The table lists volume per atom, formation energy and maximum atomic spin moment for 18 crystals of space group Immm that contain germanium, calculated at the PBE level with VASP. The mean atomic mass requires no calculation beyond the formula.

```
crystal	mean atomic mass (u)	volume per atom (Å³)	formation energy (eV/atom)	max. spin moment of an atom (μB)
Lu9V10Ge10	97	18.26	-0.472	0.00
ZrFeGe2	73	15.68	-0.517	1.47
Sc3Co4Ge4	60	15.04	-0.617	0.00
Nb3Fe3Si5Ge	55	13.46	-0.543	0.00
LaYCo2Ge4	80	18.45	-0.666	0.00
La3Co4Ge4	86	19.13	-0.559	0.00
Y3Ni2Rh2Ge4	80	18.42	-0.790	0.00
CaCoGe2	61	18.28	-0.419	0.00
Ca3Mn2FeGe6	60	18.21	-0.292	2.65
SrCa2Cr6Ge6	61	18.70	-0.189	2.73
Sr3Co6Ge4P2	65	17.30	-0.571	0.26
Mn3Co4Ge4	63	13.50	-0.092	3.58
Mn3Ni4Ge4	63	13.71	-0.162	3.50
Hf9Ni5Ge8	113	16.56	-0.666	0.00
Hf3Fe4Ge4	95	15.18	-0.453	1.53
Ca2Mn2SiGe3	55	19.67	-0.277	2.91
Sc9Ni5Ge8	58	17.14	-0.769	0.00
Sc3Fe4Ge4	59	15.67	-0.507	1.90
```

A larger maximum atomic spin moment tends to go with a higher formation energy. An exception is Sr3Co6Ge4P2: its maximum atomic spin moment is larger than that of Lu9V10Ge10 (0.26 μB against 0.00 μB), yet its formation energy is lower (-0.571 eV/atom against -0.472 eV/atom). Mn3Co4Ge4 has the highest formation energy (-0.092 eV/atom), Y3Ni2Rh2Ge4 the lowest (-0.790 eV/atom). PBE usually yields slightly larger volumes than measured, hence slightly low densities.